Calculated electron affinity, ionisation energy and minimum direct gap for single layers that contain selenium

This brief covers 6 single layers that contain selenium. For each, it gives electron affinity, ionisation energy and minimum direct gap. The values come from MS2 calculations run in VASP 6.6.1. The geometries are PBE+D3(BJ)-relaxed.

| crystal | electron affinity (eV) | ionisation energy (eV) | minimum direct gap (eV) |
|---|---|---|---|
| MoSe2 | 3.852 | 5.4 | 1.59 |
| WMoSe2S2 | 3.968 | 5.6 | 1.61 |
| BiSbTe2Se | 4.367 | 5.2 | 1.07 |
| ZnPbSe2 | 4.489 | 6.1 | 1.84 |
| SnSe2 | 5.126 | 6.2 | 1.39 |
| GeSn2Se6 | 5.300 | 6.0 | 1.10 |

The highest ionisation energy belongs to SnSe2, at 6.2 eV. The lowest belongs to BiSbTe2Se, at 5.2 eV. The ionisation energy and the electron affinity tend to rise together. Crystals with a higher ionisation energy mostly have a larger electron affinity. Compare MoSe2 with BiSbTe2Se. The ionisation energy of MoSe2 is higher, at 5.4 eV against 5.2 eV. The electron affinity of MoSe2 is smaller, at 3.852 eV against 4.367 eV. This breaks the trend.